### Net spin moment per atom, surface energy, density of states near the Fermi level and work function of films that contain cobalt

This table holds net spin moment per atom, surface energy, density of states near the Fermi level and work function for 11 films that contain cobalt. The calculations used PBEsol as implemented in Quantum ESPRESSO 7.5.

| crystal | crystal structure | film | net moment per atom (μB) | surface energy (J/m²) | DOS within 0.2 eV of the Fermi level (states/eV per atom) | work function (eV) |
|---|---|---|---|---|---|---|
| Al2CoAg(110) | P4/mmm | 8.0 Å | 0.009 | 1.60 | 0.5 | 4.80 |
| ZnCo2Sn(110) | P4/mmm | 8.6 Å | 0.041 | 1.26 | 0.9 | 4.66 |
| LaCoCuGe2(100) | I-4m2 | 8.3 Å | 0.054 | 1.39 | 0.7 | 3.72 |
| AlCo(11-20) | R-3m | 5.4 Å | 0.391 | 2.07 | 1.0 | 4.22 |
| CoCu3(110) | P4/mmm | 3.5 Å | 0.469 | 1.99 | 0.7 | 4.80 |
| CoAg(11-20) | R-3m | 4.0 Å | 0.939 | 1.51 | 1.1 | 4.47 |
| CoNiPd(11-20) | P3m1 | 6.5 Å | 1.007 | 2.17 | 1.2 | 4.65 |
| CoRh(10-10) | NiAs type | 9.0 Å | 1.216 | 2.44 | 1.4 | 5.01 |
| CoNi(11-20) | R-3m | 6.1 Å | 1.258 | 2.82 | 1.3 | 4.57 |
| Co2Pd(001) | Immm | 4.0 Å | 1.454 | 2.84 | 1.7 | 4.29 |
| AlFe2Co(110) | P4/mmm | 7.7 Å | 1.539 | 2.34 | 1.0 | 4.74 |

A larger net spin moment per atom tends to go with a higher density of states near the Fermi level. AlFe2Co(110) is an exception. Its net spin moment per atom is larger than that of CoRh(10-10) (1.539 μB against 1.216 μB), but its density of states near the Fermi level is lower (1.0 states/eV per atom against 1.4 states/eV per atom). The highest density of states near the Fermi level is found for Co2Pd(001) (1.7 states/eV per atom), the lowest density of states near the Fermi level for Al2CoAg(110) (0.5 states/eV per atom).